Crystals that contain sodium: entropy at 298 K, mean nearest-neighbour distance and heat capacity at 300 K

Here are 16 crystals that contain sodium with their entropy at 298 K, mean nearest-neighbour distance and heat capacity at 300 K. These values come from PBEsol calculations run in VASP.

```
crystal              entropy at 298 K (J/(K·mol of atoms))  mean nearest-neighbour distance (Å)  isobaric heat capacity at 300 K (J/(K·mol of atoms))
Na4ICl3 (Pm-3m)                                         42                                2.928                                                 26.38
Na3As (P6_3/mmc)                                        40                                2.935                                                 24.83
NaMg5 (P-62m)                                           34                                3.199                                                 24.79
Na2In2Se3S (Cm)                                         38                                2.764                                                 24.63
NaSnAs (P6_3mc)                                         42                                2.807                                                 24.53
NaPt2 (cubic Laves)                                     37                                2.795                                                 24.52
Na4MgZn3As4 (I-42m)                                     36                                2.728                                                 24.47
BaNaP (P-62m)                                           38                                3.098                                                 24.46
Na8SeS3 (Pm-3m)                                         33                                2.832                                                 24.31
NaSnP (P6_3mc)                                          37                                2.711                                                 23.84
NaLi2Y3S6 (C2/m)                                        30                                2.703                                                 23.84
NaLiSe (P4/nmm)                                         31                                2.723                                                 23.55
NaTaN2 (R-3m)                                           21                                2.200                                                 20.03
Na2LiCo3O6 (C2/m)                                       15                                1.992                                                 18.91
NaNO3 (R-3c)                                            23                                1.488                                                 17.41
NaLiN2O6 (R-3)                                          20                                1.461                                                 17.18
```

The mean entropy at 298 K is 19 J/(K·mol of atoms) for the 3 crystals that contain oxygen and 35 J/(K·mol of atoms) for all the others. Looking down the columns, crystals with a higher entropy at 298 K usually also show a higher heat capacity at 300 K. Compare BaNaP with NaMg5. Although BaNaP has the higher entropy at 298 K, 38 J/(K·mol of atoms) against 34 J/(K·mol of atoms), its heat capacity at 300 K of 24.46 J/(K·mol of atoms) is lower than that of NaMg5, 24.79 J/(K·mol of atoms).